Results for crystals that contain nickel: mean nearest-neighbour distance, density and density of states near the Fermi level

For 12 crystals that contain nickel, the mean nearest-neighbour distance, density and density of states near the Fermi level were calculated with LDA using SIESTA 5.4.2, and the results are collected in the table below. The mean atomic mass is not a result of the calculations. It follows directly from the chemical formula.

```
crystal            mean atomic mass (u)  mean nearest-neighbour distance (Å)  density (g/cm³)  DOS within 0.2 eV of the Fermi level (states/eV per atom)
FeCoNi2B4 (Pm)                     34.4                                 1.93            7.584                                                       0.42
Al4NiCu (C2/m)                     38.4                                 2.57            4.816                                                       0.40
CoNi2PdB4 (Pm)                     40.7                                 1.94            8.242                                                       0.52
Fe2Co3Ni3 (Pmmm)                   58.1                                 2.42            9.465                                                       0.95
Ni3Cu3Sn2 (P-6m2)                  75.5                                 2.53            9.908                                                       0.51
NiIrSi2 (Pmn2_1)                   76.8                                 2.33            9.876                                                       0.18
HfNiRuSi2 (Cccm)                   78.9                                 2.38            9.419                                                       0.41
Ni2Pd4Ge3 (Amm2)                   84.6                                 2.46           10.434                                                       0.35
NiMo3 (Pm-3n)                      86.6                                 2.47           10.379                                                       1.02
TaNi3 (Pmmn)                       89.3                                 2.47           12.858                                                       0.60
CoNiPt2Ge4 (Pm)                    99.8                                 2.37           11.555                                                       0.35
In2Ni2Au (P3m1)                   108.8                                 2.54           11.119                                                       0.51
```

- On the whole, the density is higher where the mean atomic mass is higher.
- Compare HfNiRuSi2 with Ni3Cu3Sn2: HfNiRuSi2 has the higher mean atomic mass (78.9 u against 75.5 u) but the lower density (9.419 g/cm³ against 9.908 g/cm³).
- Why is HfNiRuSi2 less dense than Ni3Cu3Sn2 despite its heavier atoms? Its atoms occupy more room, 13.9 Å³ per atom compared with 12.7 Å³, and density is the mean atomic mass divided by the volume per atom.
- Another pair that breaks the pattern is In2Ni2Au and TaNi3. Although In2Ni2Au has the higher mean atomic mass, at 108.8 u compared with 89.3 u, its density of 11.119 g/cm³ is lower than that of TaNi3, which is 12.858 g/cm³.
- In2Ni2Au is less dense than TaNi3 even though its atoms are heavier. The reason is its larger volume per atom, 16.2 Å³ against 11.5 Å³, since density is simply mean atomic mass divided by volume per atom.
- At the top of the range for density is TaNi3, with 12.858 g/cm³. At the bottom is Al4NiCu, with 4.816 g/cm³.